### Formation energy and reflectance at 589 nm of crystals that contain tin

The table below lists the formation energy and reflectance at 589 nm of 8 crystals that contain tin, calculated with r2SCAN in VASP 6.6.1.

```
crystal              formation energy (eV/atom)  reflectance at 589 nm (%)
AgAuSn8 (C222)                             0.09                         77
CdHgSn2Se2 (Pmma)                         −0.23                         52
CdHgSn2Se2 (Pccm)                         −0.24                         52
Ag2HgSnSe2S2 (C2)                         −0.29                         26
Cu2ZnSnS4 (Ama2)                          −0.49                         23
Ca12SiSn3O4 (Im-3m)                       −1.77                         28
SrSnO3 (I4/mcm)                           −2.54                         11
Ba2NbSnO6 (Fm-3m)                         −2.76                          9
```

Among these crystals, Ba2NbSnO6 has the lowest reflectance at 589 nm (9 %) and AgAuSn8 the highest (77 %). There is a clear tendency in the table. Crystals whose reflectance at 589 nm is higher usually have a formation energy that is higher. Not every pair follows this. For Ca12SiSn3O4 and Ag2HgSnSe2S2 the reflectance at 589 nm is 28 % and 26 %, and the formation energy is −1.77 eV/atom and −0.29 eV/atom, so Ca12SiSn3O4 has the higher reflectance at 589 nm but the lower formation energy. Averaged over the 3 crystals that contain oxygen, the reflectance at 589 nm is 16 %. The remaining crystals average 46 %.